Calculated volume per atom, formation energy and density of states near the Fermi level of crystals that contain palladium

Below are 12 crystals that contain palladium with their volume per atom, formation energy and density of states near the Fermi level. The values come from calculations with PBE, run in SIESTA 5.4.2.

| crystal | volume per atom (Å³) | formation energy (eV/atom) | DOS within 0.2 eV of the Fermi level (states/eV per atom) |
|---|---|---|---|
| PdPt5SiGe2 (Amm2) | 15.54 | -0.472 | 0.23 |
| PdPt3Si3Ge (Pm) | 15.83 | -0.555 | 0.25 |
| Pd2SiGe (P4mm) | 15.40 | -0.394 | 0.27 |
| PdIr3Ge4 (Pm) | 16.29 | -0.325 | 0.34 |
| Ni3PdGe4 (Pm) | 14.65 | -0.266 | 0.34 |
| CoPdGe2 (Pmn2_1) | 15.06 | -0.222 | 0.47 |
| Ti2PdPtGe4 (Pm) | 17.18 | -0.415 | 0.49 |
| FeCoPd (Pmm2) | 12.95 | -0.015 | 0.70 |
| FeNiPdPt (Pmmm) | 13.69 | -0.162 | 0.80 |
| FePd2Pt (Pmmm) | 14.80 | -0.115 | 0.92 |
| PdIr5SiGe2 (Amm2) | 15.02 | -0.139 | 0.99 |
| Mn3PdIrMo3 (Pm) | 13.79 | 0.042 | 1.22 |

The largest value of the formation energy is 0.042 eV/atom, for Mn3PdIrMo3. The smallest is -0.555 eV/atom, for PdPt3Si3Ge. Crystals with a higher density of states near the Fermi level mostly have a higher formation energy. Compare Ti2PdPtGe4 and Ni3PdGe4. Ti2PdPtGe4 has a higher density of states near the Fermi level, 0.49 states/eV per atom against 0.34 states/eV per atom. Yet its formation energy is lower, -0.415 eV/atom against -0.266 eV/atom. The mean formation energy is -0.349 eV/atom for the crystals that contain germanium. There are 8 of them. The mean for all other crystals is -0.062 eV/atom.